# Table of surface energy and mean nearest-neighbour distance for films with (0001) faces

Calculations with SevenNet-0 in SevenNet gave the surface energy and mean nearest-neighbour distance of 13 films with (0001) faces, which are collected in this table.

| crystal | crystal structure | film | surface energy (J/m²) | mean nearest-neighbour distance (Å) |
|---|---|---|---|---|
| SiO2(0001) | P3_121 | 12.7 Å | 2.20 | 1.6060 |
| SnO2(0001) | P3_121 | 10.6 Å | 0.50 | 1.9580 |
| Sn3N4(0001) | P6_3/m | 3.4 Å | 0.83 | 2.0483 |
| CrSi2(0001) | P6_422 | 10.6 Å | 1.52 | 2.4253 |
| Ga3Ni2(0001) | P-3m1 | 9.8 Å | 1.06 | 2.4579 |
| Ni(0001) | hcp | 10.2 Å | 1.68 | 2.4769 |
| NbCo3(0001) | P6_3/mmc | 4.1 Å | 1.80 | 2.4967 |
| TaCo3(0001) | R-3m | 10.3 Å | 1.92 | 2.5039 |
| Ru3Re(0001) | P6_3/mmc | 6.4 Å | 2.65 | 2.6065 |
| TaGe2(0001) | P6_222 | 9.0 Å | 1.09 | 2.6509 |
| Au(0001) | hcp | 7.3 Å | 0.70 | 2.9386 |
| Ag(0001) | hcp | 7.1 Å | 0.74 | 2.9442 |
| Y(0001) | hcp | 11.1 Å | 0.54 | 3.5481 |

- The largest mean nearest-neighbour distance in the table, 3.5481 Å, was found for Y(0001). The smallest, 1.6060 Å, was found for SiO2(0001).
- The mean nearest-neighbour distance and the surface energy appeared unrelated across the table.
- For Ru3Re(0001) the mean nearest-neighbour distance was 2.6065 Å and the surface energy 2.65 J/m². For TaGe2(0001) the mean nearest-neighbour distance was almost the same, 2.6509 Å, while the surface energy was clearly different, 1.09 J/m².